For 14 point defects in crystals that contain oxygen we calculated the maximum gap near the Fermi level, change in volume per atom and distance to the site's neighbours with PBEsol, using Quantum ESPRESSO 7.5, and collected the results in the table below.

```
crystal    crystal structure                                                             defect  max. gap near the Fermi level (eV)  change in volume (%)  mean distance to neighbours (Å)
Li2TaNbO6                 R3                                         Zn-doped, cell of 40 atoms                                 3.2                 0.983                             2.16
LiNbO3                   R3c                                         Hg-doped, cell of 40 atoms                                 2.7                 3.345                             2.44
Ba4Nb2O9              P6_3/m                                         La-doped, cell of 30 atoms                                 3.4                -3.904                             2.37
TiO2                P4_2/mnm                                                             25% Pd                                 0.2                 1.179                             2.00
NaLiNb2O6                 R3                                         Mg-doped, cell of 40 atoms                                 2.8                -0.200                             2.15
SnO2                P4_2/mnm                                         Be-doped, cell of 24 atoms                                 1.5                -1.399                             2.09
ZrHf2TiO8                I-4                                         Si-doped, cell of 48 atoms                                 3.3                -1.329                             1.69
GeO2                P4_2/mnm                                         Al-doped, cell of 24 atoms                                 2.0                -0.235                             1.90
V2AlAuO7                  C2                                          W-doped, cell of 33 atoms                                 1.5                 1.230                             1.81
LaAlO3                I4/mcm                                                           12.5% Ba                                 3.7                 0.990                             2.76
ZrHf3O8                P-42m                                         Ti-doped, cell of 24 atoms                                 3.5                -1.507                             1.88
Y2Si2O7                 C2/m                                         Sb-doped, cell of 33 atoms                                 2.6                 2.567                             1.96
Mg2ZnO3                P-3m1  N-doped, +3% biaxial strain in the (0001) plane, cell of 24 atoms                                 2.2                 0.414                             2.14
GaInO3              P6_3/mmc                                                            16.7% F                                 0.9                 6.449                             2.36
```

Sorting by distance to the site's neighbours does not put the crystals in any recognisable order of change in volume per atom.